# Calculated change in volume per atom, maximum atomic spin moment, distance to the site's neighbours and maximum gap near the Fermi level of point defects in crystals that contain magnesium

For 9 point defects in crystals that contain magnesium, the change in volume per atom, maximum atomic spin moment, distance to the site's neighbours and maximum gap near the Fermi level given here were obtained from r2SCAN calculations carried out with VASP.

```
crystal	crystal structure	defect	change in volume (%)	max. spin moment of an atom (μB)	mean distance to neighbours (Å)	max. gap near the Fermi level (eV)
MgMnO2	C2/m	Fe-doped, cell of 32 atoms	-0.50	4.5	2.18	1.295
Mg4ZnO5	C2/m	25% Li	-1.72	0.3	2.15	4.590
MgZn2O3	Pmm2	12.5% Ag	2.53	0.3	2.21	1.295
MgTiO3	R-3	8.33% P	9.46	0.4	2.53	1.135
KNaMg2F6	P4/mmm	16.7% O	2.43	0.8	2.02	5.595
MgMn2O4	I4_1/a	6.25% N	-0.67	3.8	1.93	0.378
Mg3CdO4	P-4m2	Cu-doped, cell of 32 atoms	-0.30	0.7	1.98	0.768
MgZn5O6	C222	Cu-doped, cell of 24 atoms	-0.42	0.7	1.98	0.427
MgSe	zinc blende	12.5% I	4.48	0.0	3.10	1.855
```

Among the entries, MgSe with 12.5% I has the largest distance to the site's neighbours at 3.10 Å, while MgMn2O4 with 6.25% N has the smallest, at 1.93 Å. There is a general tendency for the change in volume per atom to be larger in crystals whose distance to the site's neighbours is larger. This is not without exceptions. Mg4ZnO5 with 25% Li, whose distance to the site's neighbours of 2.15 Å is larger than that of Cu-doped Mg3CdO4 (1.98 Å), has a change in volume per atom of -1.72 %, which is smaller than the -0.30 % of Cu-doped Mg3CdO4.